### Table of shear modulus, Debye temperature and bulk modulus: crystals that contain zirconium

For 9 crystals that contain zirconium, the table shows shear modulus, Debye temperature and bulk modulus. These are results of PET-OMat-S calculations run in UPET.

| crystal | structure | shear modulus (GPa) | elastic Debye temperature (K) | bulk modulus (GPa) |
|---|---|---|---|---|
| ZrTiNb2B8 | Cmmm | 216 | 926.06 | 244.85 |
| Zr7HfC5N3 | Cm | 162 | 655.08 | 226.81 |
| Zr2VN3 | P-3m1 | 125 | 634.26 | 236.29 |
| ZrHfNb2N4 | Pmc2_1 | 146 | 582.06 | 279.71 |
| Zr3Hf2N5 | Immm | 131 | 532.20 | 242.24 |
| ZrHf6C4N3 | R3m | 162 | 522.20 | 237.75 |
| ZrHfSi3Ge | Cm | 74 | 419.59 | 116.86 |
| ZrInAuPd | P4mm | 21 | 175.21 | 88.68 |
| Zr2NiPt | P4/mmm | 15 | 157.46 | 145.24 |

At the top of the range in shear modulus stands ZrTiNb2B8, with 216 GPa. At the bottom stands Zr2NiPt, with 15 GPa. The Debye temperature and the shear modulus broadly rise together in this table. Not every pair follows the tendency. Zr2VN3 has a higher Debye temperature than ZrHf6C4N3 (634.26 K and 522.20 K), but its shear modulus is lower (125 GPa and 162 GPa). The 5 crystals that contain nitrogen have a mean shear modulus of 145 GPa. The others average 82 GPa.